**The bulk modulus, transverse speed of sound and maximum zone-centre phonon frequency without LO shift of crystals that contain silicon compared**

For this exercise we take 9 crystals that contain silicon and tabulate their bulk modulus, transverse speed of sound and maximum zone-centre phonon frequency without LO shift, values that were calculated with MACE-MPA-0 using MACE 0.3.16. Only the mean atomic mass does not stem from the calculations, since the formula already determines it.

```
crystal	bulk modulus (GPa)	transverse speed of sound (km/s)	mean atomic mass (u)	max. phonon at Γ, no LO shift (cm⁻¹)
TiSiO4 (Pmn2_1)	237	5.887	23.32	863.56
NiSi2 (fluorite)	164	3.250	38.29	268.89
Ti3VSi4Ge4 (Imm2)	108	3.141	49.78	270.00
Hf2SiSnO8 (Cmm2)	205	3.718	52.65	791.18
Ba2SrSi6 (C2/m)	55	2.770	58.98	355.86
ZrWSiC (R3m)	128	2.514	78.79	421.40
NiPtSiGe (Pm)	151	2.431	88.62	361.41
HfTa3Si4 (Pm)	185	2.942	104.21	424.11
W3SiGe5 (Fmm2)	182	3.421	104.75	299.31
```

There is a general tendency for the transverse speed of sound to be higher in crystals whose bulk modulus is higher, even if not every pair follows it. One exception is NiPtSiGe compared with Ti3VSi4Ge4. Its bulk modulus of 151 GPa exceeds the 108 GPa of Ti3VSi4Ge4, while its transverse speed of sound of 2.431 km/s is lower than the 3.141 km/s of Ti3VSi4Ge4. The same kind of reversal occurs for HfTa3Si4 relative to NiSi2. Here HfTa3Si4 is the crystal with the higher bulk modulus, 185 GPa as opposed to 164 GPa, while its transverse speed of sound turns out to be lower than that of NiSi2 (2.942 km/s against 3.250 km/s). The bulk modulus is highest for TiSiO4, at 237 GPa, and lowest for Ba2SrSi6, at 55 GPa.